# Results for crystals that contain hydrogen: volume per atom, formation energy and maximum zone-centre phonon frequency without LO shift

Calculations with MACE-MPA-0+D3(BJ) in MACE gave the volume per atom, formation energy and maximum zone-centre phonon frequency without LO shift of the 11 crystals that contain hydrogen shown below. Unlike the other columns, the mean atomic mass requires no calculation, only the formula.

| crystal | structure | volume per atom (Å³) | mean atomic mass (u) | formation energy (eV/atom) | max. phonon at Γ, no LO shift (cm⁻¹) |
|---|---|---|---|---|---|
| MgZnFeH6 | F-43m | 6.7 | 17 | -0.2371 | 1930 |
| K2SrH2Br2 | P4/mmm | 31.5 | 47 | -1.2756 | 1230 |
| AgAsH4O4 | P2/m | 10.2 | 25 | -0.8794 | 3676 |
| ZrSb2H2O6 | P-3m1 | 15.1 | 39 | -1.4653 | 1958 |
| H5SeC9ClO | P-1 | 12.0 | 14 | -0.1743 | 3139 |
| K2CdH2Br2 | P4/mmm | 24.9 | 50 | -0.9588 | 927 |
| CuPH2O2 | C2/m | 11.7 | 21 | -0.8397 | 2301 |
| ZnCdH4O4 | P2/m | 9.2 | 25 | -1.2649 | 3715 |
| Cd3H4O5 | P-3m1 | 10.9 | 35 | -1.2059 | 3727 |
| K2ZnH2Br2 | P4/mmm | 22.5 | 44 | -0.8981 | 931 |
| LiH3CS3 | Pna2_1 | 17.1 | 15 | -0.3248 | 2924 |

Crystals with a higher formation energy tend to have a lower mean atomic mass. The trend does not hold for K2CdH2Br2 against ZrSb2H2O6. Although K2CdH2Br2 has a higher formation energy, -0.9588 eV/atom compared with -1.4653 eV/atom, its mean atomic mass of 50 u is higher than the 39 u of ZrSb2H2O6.